### Poisson's ratio, volume per atom and longitudinal speed of sound of crystals that contain selenium

Below are the Poisson's ratio, volume per atom and longitudinal speed of sound of 7 crystals that contain selenium. Each value comes from an LDA calculation carried out in CP2K 2026.2.

\begin{tabular}{lrrrr}
\hline
crystal & structure & Poisson's ratio & volume per atom (Å³) & longitudinal speed of sound (km/s) \\
\hline
ZrSe2 & P2\_1/c & 0.2639 & 22.212 & 3.9 \\
YSe & rock salt & 0.3201 & 22.352 & 4.9 \\
CdPbSeS & R3m & 0.3502 & 23.370 & 3.5 \\
Zn2TeSe & P3m1 & 0.3048 & 24.560 & 4.1 \\
Pb2SeS & R-3m & 0.2557 & 25.758 & 3.6 \\
BiSe & P2\_1/c & 0.3372 & 29.093 & 2.6 \\
Hg5TeSe4 & I-4m2 & 0.3795 & 29.266 & 3.0 \\
\hline
\end{tabular}

Crystals with a higher longitudinal speed of sound tend to have a smaller volume per atom. YSe and ZrSe2 provide a counterexample. The longitudinal speed of sound of YSe is higher (4.9 km/s against 3.9 km/s), but the volume per atom of YSe is larger (22.352 Å³ against 22.212 Å³). The volume per atom ranges from 22.212 Å³ for ZrSe2 up to 29.266 Å³ for Hg5TeSe4.